Here we look at 8 crystals of space group R3m. Their effective electron mass and effective hole mass, as listed below, are results of calculations with LDA, performed in PySCF 2.15.1. The crystal structures used here had previously been relaxed with PBE+D3(BJ). Only the mean atomic mass is not a calculated quantity here, as it follows from the formula.

| crystal | electron mass (mₑ) | hole mass (mₑ) | mean atomic mass (u) |
|---|---|---|---|
| MoS2 | 0.598 | 0.663 | 53 |
| MoTeSe | 0.489 | 0.946 | 101 |
| WS2 | 0.489 | 0.576 | 83 |
| HgPbTeSe | 0.420 | 0.544 | 154 |
| CdPbTeSe | 0.373 | 0.727 | 132 |
| BiSbTe2S | 0.366 | 0.186 | 124 |
| ZnPbSe2 | 0.175 | 0.331 | 108 |
| Sb2TeSeS | 0.107 | 0.184 | 96 |

The table suggests a connection between effective hole mass and effective electron mass. Crystals with a larger effective hole mass usually show a larger effective electron mass as well. The tendency does not hold for every pair. Compare CdPbTeSe and WS2: CdPbTeSe has the larger effective hole mass (0.727 mₑ against 0.576 mₑ), while its effective electron mass is smaller (0.373 mₑ against 0.489 mₑ).

The effective hole mass ranges from 0.184 mₑ for Sb2TeSeS to 0.946 mₑ for MoTeSe. It is useful to divide the table into two groups. For the 4 crystals that contain sulfur, the mean effective hole mass is 0.402 mₑ. For the other crystals it is 0.637 mₑ.